The entries in the table are the surface energy and work function of 9 films with (001) faces that contain copper, computed with PBE in the unnamed code.

```
crystal,crystal structure,film,surface energy (J/m²),work function (eV)
Co2Cu(001),P2/m,6.2 Å,1.62,4.84
Cu5Au(001),P2/m,6.4 Å,1.43,4.80
Cu2Sb(001),P4/nmm,6.1 Å,0.41,4.73
AlCu3(001),Pmmn,9.1 Å,1.28,4.51
AlCu(001),C2/m,13.0 Å,1.01,4.43
CuAgSn(001),I4/mmm,12.8 Å,0.42,4.28
TiCu(001),P4/nmm,11.8 Å,2.52,4.14
Al2Cu2Pt(001),C2/m,4.5 Å,1.50,4.07
Sr2CuO3(001),Immm,6.3 Å,0.59,2.16
```

Knowing the work function of a crystal in this table tells us little about its surface energy. Of the crystals listed, TiCu(001) has the highest surface energy, 2.52 J/m², and Cu2Sb(001) the lowest, 0.41 J/m².